The table below lists the effective hole mass, minimum direct gap and mean nearest-neighbour distance of 12 crystals that contain iodine, all calculated with r2SCAN in GPAW 26.7.0.

| crystal | hole mass (mₑ) | minimum direct gap (eV) | mean nearest-neighbour distance (Å) |
|---|---|---|---|
| RbI (rock salt) | 1.22 | 4.5 | 3.701 |
| CsPbIF2 (P4/mmm) | 0.28 | 2.4 | 2.863 |
| K3IO (Pm-3m) | 1.42 | 1.6 | 2.866 |
| CuI (zinc blende) | 0.49 | 1.6 | 2.621 |
| KI (CsCl type) | 0.85 | 4.4 | 3.716 |
| NaGeI3 (cubic perovskite) | 0.03 | 0.4 | 3.164 |
| Cs3IBr2 (P-6m2) | 2.56 | 4.3 | 3.709 |
| Cu4I3Cl (P-43m) | 0.58 | 1.3 | 2.473 |
| SrCaAsI (Pmm2) | 0.91 | 1.4 | 2.946 |
| KI (rock salt) | 1.10 | 4.6 | 3.536 |
| Ag3SI (R3) | 1.17 | 1.4 | 2.644 |
| CsMgI3 (P6_3/mmc) | 1.00 | 3.9 | 3.175 |

As a rule of thumb, the minimum direct gap follows the mean nearest-neighbour distance here. A crystal whose mean nearest-neighbour distance is larger mostly has a minimum direct gap that is larger. One exception is NaGeI3. Its mean nearest-neighbour distance of 3.164 Å is larger than the 2.621 Å of CuI, but its minimum direct gap, at 0.4 eV, is smaller than that of CuI, at 1.6 eV.